# Calculated values of electron affinity, band gap and ionisation energy for films that contain aluminium

Using GPAW 26.7.0, we computed the electron affinity, band gap and ionisation energy of 13 films that contain aluminium at the LDA level. The results are listed in the table. Prior to these calculations, the crystal structures were relaxed with PBE.

```
crystal,crystal structure,film,electron affinity (eV),band gap (eV),ionisation energy (eV)
Al2O3(100),C2/m,17.4 Å,3.0,4.214,7.172
Al2PN(11-20),R3m,3.5 Å,3.2,2.737,5.920
KAlF4(100),I-4m2,11.0 Å,3.2,5.892,9.141
AlH3(010),Pnnm,11.1 Å,3.7,2.471,6.164
GaAlN2(11-20),P3m1,7.9 Å,4.0,2.046,6.032
GaAlP2(11-20),P3m1,3.9 Å,4.1,1.995,6.055
Al6As5P(10-10),P31m,18.1 Å,4.1,1.427,5.533
AlGa2As2P(010),Imm2,12.0 Å,4.3,0.992,5.250
AlGa4P5(100),Imm2,7.8 Å,4.3,1.300,5.583
AlGa2As3(010),Imm2,18.3 Å,4.4,0.873,5.281
AlP(110),zinc blende,11.7 Å,4.7,1.202,5.876
AlIn2AsP2(11-20),P3m1,6.2 Å,4.9,0.642,5.519
AlGaPN(11-20),P3m1,10.6 Å,4.9,0.328,5.239
```

- The largest band gap in the table belongs to KAlF4(100) (5.892 eV) and the smallest band gap to AlGaPN(11-20) (0.328 eV).
- In general, the electron affinity decreases as the band gap increases, so that a larger band gap mostly goes with a smaller electron affinity.
- Comparing KAlF4(100) and Al2O3(100) shows a deviation from this behaviour, since KAlF4(100) combines a larger band gap (5.892 eV against 4.214 eV) with an electron affinity that is larger (3.2 eV against 3.0 eV).